Calculated minimum direct gaps for 15 crystals of space group Fm-3m follow. Method: PBE, program: VASP 6.6.1. Structures were relaxed beforehand with PBEsol. The mass column is derived from the formula alone.

```
crystal    minimum direct gap (eV)  mean atomic mass (u)
TiSnPb2O6                     2.63                  67.7
Ba2ZrTiO6                     2.34                  51.0
Ba2TiSnO6                     3.01                  53.7
SrHf2PbO6                     3.19                  74.8
BaSrZr2O6                     3.29                  50.3
MgZnTl2H6                     0.98                  50.4
Ca2ZrPbO6                     3.03                  47.5
Ca2TiSnO6                     3.23                  34.3
K2GaAgCl6                     0.74                  46.8
Cs2HfCl6                      4.21                  73.0
Sr2HfTiO6                     2.56                  49.8
Ba2HfTiO6                     2.43                  59.7
MgAg6Cl8                      1.16                  63.7
Sr2ZrPbO6                     2.85                  57.0
Sr2TiSnO6                     3.19                  43.8
```

Cs2HfCl6 has the largest minimum direct gap, 4.21 eV. K2GaAgCl6 has the smallest, 0.74 eV. Sorting by mean atomic mass gives no recognisable pattern in minimum direct gap. Replacing one element by the next heavier one in its group lowers minimum direct gap each time: Ca2TiSnO6 3.23 eV, Sr2TiSnO6 3.19 eV, Ba2TiSnO6 3.01 eV.